Band gaps of crystals that contain oxygen: Calculated Values

The band gaps of 7 crystals that contain oxygen were computed in VASP at the revTPSS level and are listed here. Before these calculations, all structures had been relaxed with PBE. Of the quantities shown, the mean atomic mass is the one set by the formula alone.

```
crystal           band gap (eV)  mean atomic mass (u)
TiSiO4 (Cmmm)             1.173                  23.3
La2ScTaO7 (Cmmm)          2.871                  56.0
TaW3O8 (Pmmm)             0.000                  71.7
ZrTiPb2O6 (R3m)           2.715                  64.9
Li2TaNbO6 (R3)            3.552                  38.4
MnFeS2O8 (C2/m)           0.836                  25.2
CoCuGe2O6 (R3)            0.000                  36.4
```

The band gap does not follow the mean atomic mass in any clear way here.